We ran r2SCAN calculations in the unnamed plane-wave code for 8 films with (110) faces that contain nickel. The table shows the resulting maximum atomic spin moment and density of states near the Fermi level. We did not relax the structures with the same method. The relaxation was done before, with PBEsol.

| crystal | crystal structure | film | max. spin moment of an atom (μB) | DOS within 0.2 eV of the Fermi level (states/eV per atom) |
|---|---|---|---|---|
| CoNiPd2(110) | Pmm2 | 10.6 Å | 2.23 | 0.90 |
| MnFeNiPt(110) | P4mm | 11.4 Å | 4.12 | 0.61 |
| Ni(110) | fcc | 18.4 Å | 0.91 | 1.20 |
| Mn2Ni5W3(110) | – | 9 Å, Mn at the surface | 3.93 | 0.70 |
| Mn2NiPd(110) | – | 8 Å, Mn at the surface | 4.00 | 0.54 |
| FeCo2Ni3(110) | P4mm | 3.5 Å | 3.17 | 0.96 |
| CoNiRu2(110) | Pmmm | 4.2 Å | 1.88 | 1.19 |
| InNi6Pd(110) | – | 8 Å, In at the surface | 0.81 | 0.93 |

Crystals with a higher density of states near the Fermi level tend to have a smaller maximum atomic spin moment. The trend is not strict. For CoNiRu2(110) the density of states near the Fermi level is 1.19 states/eV per atom, for InNi6Pd(110) it is 0.93 states/eV per atom. So CoNiRu2(110) has the higher density of states near the Fermi level. But the maximum atomic spin moment of CoNiRu2(110) (1.88 μB) is larger than that of InNi6Pd(110) (0.81 μB). Of all crystals in the table, MnFeNiPt(110) has the largest maximum atomic spin moment (4.12 μB). InNi6Pd(110) has the smallest maximum atomic spin moment (0.81 μB). Take the 3 crystals that contain manganese. On average, their maximum atomic spin moment is 4.02 μB. The other crystals average 1.80 μB.